The table below lists the band gap and effective electron mass of 12 crystals of three elements, which we calculate with vdW-DF-cx in VASP. The crystal structures used here are relaxed beforehand with PBE. The column for mean atomic mass comes from the formula alone.

| crystal | structure | band gap (eV) | mean atomic mass (u) | electron mass (mₑ) |
|---|---|---|---|---|
| Zn3Te2Se | Cmc2_1 | 0.879 | 88.39 | 0.079 |
| Zn4BeTe5 | I-4m2 | 1.349 | 90.85 | 0.102 |
| Zn4BeS5 | I-4m2 | 2.349 | 43.08 | 0.205 |
| Mg2Zn3O5 | R3m | 1.313 | 32.47 | 0.223 |
| MgZnO2 | Cm | 1.894 | 30.42 | 0.263 |
| HfSiC2 | P6_3mc | 1.017 | 57.65 | 0.336 |
| ScGaO3 | R32 | 3.692 | 32.54 | 0.430 |
| K4NaCl5 | C2/m | 5.123 | 35.66 | 0.449 |
| MgGeO2 | C2/m | 2.424 | 32.23 | 0.761 |
| Zr3HfO8 | Amm2 | 4.124 | 48.35 | 0.828 |
| ZrHfO4 | Pban | 4.296 | 55.62 | 0.845 |
| ZrTiO4 | P4/nbm | 2.841 | 33.85 | 3.087 |

Of all crystals in the table, ZrTiO4 has the largest effective electron mass (3.087 mₑ) and Zn3Te2Se the smallest (0.079 mₑ). The table shows a tendency for effective electron mass and band gap to rise together.

Compare ZrTiO4 with K4NaCl5: ZrTiO4 has the larger effective electron mass, 3.087 mₑ against 0.449 mₑ, while its band gap of 2.841 eV is smaller than the 5.123 eV of K4NaCl5. On average, the effective electron mass comes to 1.587 mₑ for the 3 crystals that contain zirconium and to 0.316 mₑ for the rest.